### On the transverse speed of sound and longitudinal speed of sound of crystals of three elements

For 11 crystals of three elements, the transverse speed of sound and longitudinal speed of sound were calculated with rigid-ion Morse, using LAMMPS. The results are collected in the following table. Unlike the other columns, the mean atomic mass was not calculated but taken from the chemical formula.

| crystal | structure | transverse speed of sound (km/s) | mean atomic mass (u) | longitudinal speed of sound (km/s) |
|---|---|---|---|---|
| LiAlO2 | R-3m | 5.561 | 16.5 | 9.77 |
| TiSiO4 | Pmmm | 5.577 | 23.3 | 10.28 |
| TiSiO4 | Fmmm | 3.524 | 23.3 | 8.33 |
| TiSiO4 | C222_1 | 3.516 | 23.3 | 4.50 |
| Al2GeO5 | Pnma | 4.384 | 25.8 | 8.13 |
| SiGeO4 | F-43m | 4.122 | 27.5 | 8.59 |
| ZrAl2O5 | Cmcm | 4.273 | 28.1 | 8.51 |
| Ca3ZnO4 | R-3m | 3.589 | 31.2 | 6.92 |
| Zn2SiO4 | Pbam | 4.008 | 31.8 | 7.51 |
| CaZrO3 | Imma | 4.576 | 35.9 | 8.33 |
| GeSnO4 | P2_1/c | 4.091 | 42.6 | 7.64 |

The longitudinal speed of sound and the transverse speed of sound went largely together: a higher longitudinal speed of sound usually came with a higher transverse speed of sound. One exception was TiSiO4 (Fmmm): its longitudinal speed of sound was higher than that of GeSnO4 (8.33 km/s against 7.64 km/s), yet its transverse speed of sound, 3.524 km/s, was lower than the 4.091 km/s of GeSnO4.